We calculated the transverse speed of sound, elastic constant C44 and elastic constant C33 of 7 crystals of space group P4mm with PET-OMAD-S, using UPET 0.3.1, and collected the results in the table below. The mean atomic mass in the table comes straight from the formula, not from the calculations.

| crystal | mean atomic mass (u) | transverse speed of sound (km/s) | C44 (GPa) | C33 (GPa) |
|---|---|---|---|---|
| Mg3Ag13 | 92 | 2.1 | 51.62 | 128.5 |
| Hf2Nb2CN3 | 75 | 3.8 | 118.82 | 544.7 |
| Cu3Se2 | 70 | 1.8 | 18.26 | 122.3 |
| PbTiO3 | 61 | 2.3 | 54.01 | 48.5 |
| Zr2Nb2CN3 | 53 | 4.3 | 108.53 | 506.9 |
| YMg2AsC | 45 | 3.6 | 58.12 | 78.0 |
| Ti2Nb2CN3 | 42 | 4.8 | 128.54 | 597.9 |

The highest elastic constant C33 in the table belongs to Ti2Nb2CN3 (597.9 GPa), and the lowest to PbTiO3 (48.5 GPa). As a rule of thumb for this table, the higher the elastic constant C33, the higher the elastic constant C44, although the trend is not strict. For Mg3Ag13 against YMg2AsC it works the other way: the higher elastic constant C33 belongs to Mg3Ag13 (128.5 GPa against 78.0 GPa), but the elastic constant C44 of Mg3Ag13 is lower (51.62 GPa against 58.12 GPa). The 3 crystals that contain niobium have a mean elastic constant C33 of 549.8 GPa, compared with 94.3 GPa for the others.